The mean nearest-neighbour distance and density of states near the Fermi level of films with (110) faces that contain tungsten from calculation

The mean nearest-neighbour distance and density of states near the Fermi level reported here for 15 films with (110) faces that contain tungsten are calculated values. I obtained them with PBEsol, as implemented in Quantum ESPRESSO, and list them in the table.

```
crystal         crystal structure                    film  mean nearest-neighbour distance (Å)  DOS within 0.2 eV of the Fermi level (states/eV per atom)
Nb4WO5(110)                     –  10 Å, W at the surface                                 1.99                                                        0.6
W6C5(110)                    C2/m                   8.7 Å                                 2.02                                                        0.4
NbWC2(110)                 P4/mmm                   8.8 Å                                 2.13                                                        0.5
WP2(110)                     C2/m                  11.6 Å                                 2.37                                                        0.5
AlCoCuW(110)                 P4mm                   5.9 Å                                 2.42                                                        1.0
TiWSi2Ge2(110)               F222                   4.1 Å                                 2.47                                                        0.6
Nb2WMo2(110)                 C2/m                   4.2 Å                                 2.48                                                        1.2
TiCu2AgW(110)                I4mm                   3.8 Å                                 2.53                                                        1.2
NiW(110)                   P4/mmm                  11.3 Å                                 2.55                                                        0.9
TiRh2W(110)                P4/mmm                   5.9 Å                                 2.57                                                        1.0
W3Mo2(110)                   C2/m                   8.4 Å                                 2.59                                                        0.7
Cs2WCl6(110)                Fm-3m                  14.3 Å                                 2.62                                                        1.4
W(110)                        bcc                   9.0 Å                                 2.67                                                        0.7
Ta2W(110)                       –  14 Å, W at the surface                                 2.72                                                        1.1
AuW(110)                CsCl type                   9.0 Å                                 2.73                                                        1.2
```

I find the largest mean nearest-neighbour distance for AuW(110) (2.73 Å) and the smallest mean nearest-neighbour distance for Nb4WO5(110) (1.99 Å). The mean nearest-neighbour distance and the density of states near the Fermi level broadly go together in this table. A larger mean nearest-neighbour distance usually comes with a higher density of states near the Fermi level.

The trend breaks down for W(110) relative to Nb2WMo2(110). Its mean nearest-neighbour distance is larger, at 2.67 Å against 2.48 Å, but its density of states near the Fermi level is lower, at 0.7 states/eV per atom against 1.2 states/eV per atom. I find a clear difference in density of states near the Fermi level between TiWSi2Ge2(110) and Nb2WMo2(110), 0.6 states/eV per atom against 1.2 states/eV per atom, even though their mean nearest-neighbour distances are close at 2.47 Å and 2.48 Å.